This entry records densities of states near the Fermi level of 14 crystals of space group Pm-3m. The values were calculated with PBEsol, using ABINIT. Mean atomic masses were taken from the formulas and were not a result of the calculations.

\begin{tabular}{lrr}
\hline
crystal & DOS within 0.2 eV of the Fermi level (states/eV per atom) & mean atomic mass (u) \\
\hline
Ti3InC & 0.67 & 54 \\
Ti3AlSi & 0.81 & 40 \\
Sc3ZnO & 0.41 & 43 \\
Zr4C3N & 0.21 & 52 \\
Ti3AlGe & 0.93 & 49 \\
Sc3GaO & 0.58 & 44 \\
MgSc3O & 0.56 & 35 \\
Y3AlO & 0.55 & 62 \\
Te & 0.56 & 128 \\
CdCo3O4 & 1.54 & 44 \\
Mn3GaC & 0.73 & 49 \\
Y3InO & 0.55 & 80 \\
As & 0.40 & 75 \\
Re3SnC & 1.01 & 138 \\
\hline
\end{tabular}

In density of states near the Fermi level, the table spanned 0.21 states/eV per atom (Zr4C3N) to 1.54 states/eV per atom (CdCo3O4). In this set, density of states near the Fermi level and mean atomic mass appeared unrelated. A similar density of states near the Fermi level (0.56 states/eV per atom for MgSc3O, 0.55 states/eV per atom for Y3InO) did not mean a similar mean atomic mass, which came out as 35 u and 80 u.